The following table gives calculated ionisation energy, minimum direct gap and electron affinity for 10 films with (101) faces. The calculations used HSE06@PBE as implemented in GPAW. All structures had been relaxed with r2SCAN prior to the calculations reported here.

```
crystal        crystal structure    film  ionisation energy (eV)  minimum direct gap (eV)  electron affinity (eV)
MgF2(101)                 rutile   5.2 Å                  10.273                    8.312                   1.961
NaReO4(101)               I4_1/a   9.8 Å                   8.245                    5.427                   2.819
Hf2N2O(101)               I4/mmm  11.2 Å                   5.749                    3.972                   2.195
Na4SeS(101)               P4/mmm  15.3 Å                   4.667                    3.106                   1.561
ZnGa2S4(101)               I-42m  14.0 Å                   7.075                    3.085                   3.990
ZnIn2Se4(101)              I-42m   5.1 Å                   6.796                    2.473                   4.609
TlS(101)                  I4/mcm  10.2 Å                   5.397                    1.985                   3.445
InTlTe2(101)              I4/mcm  10.9 Å                   5.165                    1.715                   3.808
PtS(101)                P4_2/mmc  12.1 Å                   6.206                    1.592                   4.846
NaMgSb(101)               P4/nmm  11.8 Å                   4.997                    1.121                   3.879
```

Where the minimum direct gap is larger, the electron affinity is usually smaller. Take NaReO4(101) and Na4SeS(101). The minimum direct gap of NaReO4(101) is larger, 5.427 eV against 3.106 eV, but its electron affinity, 2.819 eV, is larger than that of Na4SeS(101), 1.561 eV.

Another counterexample is ZnGa2S4(101), whose minimum direct gap is larger than that of TlS(101) (3.085 eV against 1.985 eV), while its electron affinity, at 3.990 eV, is larger than the 3.445 eV of TlS(101). Of all entries, the largest electron affinity belongs to PtS(101) (4.846 eV) and the smallest electron affinity to Na4SeS(101) (1.561 eV). A close match in minimum direct gap between Na4SeS(101) (3.106 eV) and ZnGa2S4(101) (3.085 eV) does not extend to the electron affinity, which is 1.561 eV and 3.990 eV respectively.